The table below lists the density of states near the Fermi level, density, mean nearest-neighbour distance and density of states at the Fermi level of 13 crystals that contain silicon, as they were calculated with PBE in GPAW 26.7.0. Whether every one of these crystals could be made was not settled by such calculations. Some were known only on paper.

| crystal | DOS within 0.2 eV of the Fermi level (states/eV per atom) | density (g/cm³) | mean nearest-neighbour distance (Å) | DOS at the Fermi level (states/eV per atom) |
|---|---|---|---|---|
| Ta2SiGe (Pmmm) | 0.43 | 11.67 | 2.628 | 0.44 |
| WSiGe (I4mm) | 0.18 | 10.82 | 2.649 | 0.14 |
| NiPtSiGe (Pmc2_1) | 0.28 | 10.09 | 2.366 | 0.27 |
| TaSiGe (I4mm) | 0.28 | 9.97 | 2.734 | 0.28 |
| CoNiSiGe (P2_1) | 0.47 | 7.55 | 2.357 | 0.49 |
| Zr2SiGe (Pmmm) | 0.40 | 6.25 | 2.749 | 0.42 |
| VSiGe (I4mm) | 0.44 | 6.04 | 2.608 | 0.43 |
| RuSi2 (fluorite) | 0.78 | 5.68 | 2.463 | 0.90 |
| Si2Pb (C2/m) | 0.08 | 5.50 | 2.469 | 0.07 |
| SiGe2Sn (P3m1) | 0.08 | 4.69 | 2.515 | 0.07 |
| TiSi2 (Fddd) | 0.37 | 4.05 | 2.544 | 0.39 |
| ZnSiAsP (R3m) | 0.28 | 3.94 | 2.353 | 0.27 |
| Si3C (P-4m2) | 0.12 | 2.67 | 2.072 | 0.10 |

Crystals with a higher density of states near the Fermi level tended to have a higher density of states at the Fermi level as well. One exception was VSiGe: its density of states near the Fermi level was higher than that of Ta2SiGe (0.44 states/eV per atom against 0.43 states/eV per atom), yet its density of states at the Fermi level, 0.43 states/eV per atom, was lower than the 0.44 states/eV per atom of Ta2SiGe.